For this entry we calculated the work function and surface energy of 6 films with (101) faces that contain platinum, using r2SCAN as implemented in VASP.

| crystal | crystal structure | film | work function (eV) | surface energy (J/m²) |
|---|---|---|---|---|
| V8Pt(101) | I4/mmm | 11.4 Å | 3.76 | 2.84 |
| Mg2TaPt3(101) | P4/mmm | 11.1 Å | 4.23 | 1.90 |
| MnPt(101) | P4/mmm | 8.9 Å | 4.63 | 1.51 |
| Mg2Pt(101) | I4/mcm | 10.5 Å | 3.85 | 1.23 |
| PtO(101) | P4_2/mmc | 10.7 Å | 5.51 | 1.11 |
| PtS(101) | P4_2/mmc | 6.0 Å | 5.77 | 0.88 |

The highest surface energy belongs to V8Pt(101), with 2.84 J/m², and the lowest surface energy to PtS(101), with 0.88 J/m². Where the surface energy is higher, the work function is usually smaller. For Mg2TaPt3(101) and Mg2Pt(101) the rule breaks down. The surface energy is 1.90 J/m² for Mg2TaPt3(101) and 1.23 J/m² for Mg2Pt(101), while the work function is 4.23 eV for Mg2TaPt3(101) and 3.85 eV for Mg2Pt(101), so the work function of Mg2TaPt3(101) is larger.